**Distance to the site's neighbours and change in volume per atom for a set of point defects in crystals that contain oxygen**

Below are 10 point defects in crystals that contain oxygen with their distance to the site's neighbours and change in volume per atom, all calculated with SevenNet-l3i5+D3(BJ) using SevenNet.

| crystal | crystal structure | defect | mean distance to neighbours (Å) | change in volume (%) |
|---|---|---|---|---|
| CsHSO4 | P2_1/c | N-doped, cell of 28 atoms | 1.344 | 1.51 |
| Cu2O | Pn-3m | Zn-doped, cell of 24 atoms | 1.899 | −3.21 |
| TiO2 | P4_2/mnm | Cr-doped, cell of 24 atoms | 1.963 | −0.45 |
| SrTiO3 | I4/mcm | H-doped, cell of 40 atoms | 1.964 | −0.89 |
| AlBiO3 | R3c | Ga-doped, cell of 40 atoms | 1.980 | 1.24 |
| ZrTi2Pb3O9 | Pm | 5.56% N | 2.069 | 0.60 |
| ZnCdO2 | P3m1 | 11.1% In | 2.074 | −0.37 |
| SrCO3 | R-3c | Cd-doped, cell of 40 atoms | 2.374 | −2.72 |
| LaLuY2O6 | P3m1 | Mg-doped, cell of 40 atoms | 2.417 | −0.33 |
| La2O3 | P-3m1 | V-doped, cell of 45 atoms | 2.515 | −0.86 |

The distance to the site's neighbours ranges from 1.344 Å for N-doped CsHSO4 to 2.515 Å for V-doped La2O3. In this table, distance to the site's neighbours and change in volume per atom show no clear relation.